### Minimum direct gap, electron affinity and ionisation energy across films that contain aluminium, computed values

The values in the table are computed ones: the minimum direct gap, electron affinity and ionisation energy of 11 films that contain aluminium, from r2SCAN runs in VASP 6.6.1. We did not relax the structures with the same method. They had been relaxed with PBEsol before these calculations.

```
crystal           crystal structure                    film  minimum direct gap (eV)  electron affinity (eV)  ionisation energy (eV)
AlInCu2O4(11-20)               R-3m                   7.7 Å                     0.51                    3.97                    4.48
AlGaIn3P5(010)                 Imm2                   6.0 Å                     0.94                    4.87                    5.39
YAl2InN4(010)                     –  12 Å, Y at the surface                     1.17                    1.87                    3.04
Al4AsP3(11-20)                  R3m                   9.8 Å                     1.42                    4.66                    5.85
Al2SbP(11-20)                   R3m                   8.2 Å                     1.45                    4.24                    5.37
AlAs(110)               zinc blende                  10.0 Å                     1.57                    4.56                    5.63
Al2AsP(11-20)                   R3m                  11.8 Å                     1.79                    4.39                    5.79
ScAlGaN3(010)                  Imm2                   8.7 Å                     2.39                    2.22                    4.61
Al2Ga3P5(11-20)                 R3m                   3.9 Å                     2.48                    3.72                    5.98
Al4GaP5(11-20)                  R3m                   3.9 Å                     2.59                    3.71                    6.19
AlN(110)                zinc blende                   9.3 Å                     3.42                    2.80                    5.91
```

There is a tendency in the table: a larger minimum direct gap mostly comes with a higher ionisation energy. An example that breaks the trend is ScAlGaN3(010), which has a larger minimum direct gap than Al4AsP3(11-20) (2.39 eV and 1.42 eV) but an ionisation energy that is lower (4.61 eV and 5.85 eV). In the minimum direct gap column the two ends are AlN(110) and AlInCu2O4(11-20): AlN(110) has the largest minimum direct gap with 3.42 eV, and AlInCu2O4(11-20) the smallest minimum direct gap with 0.51 eV.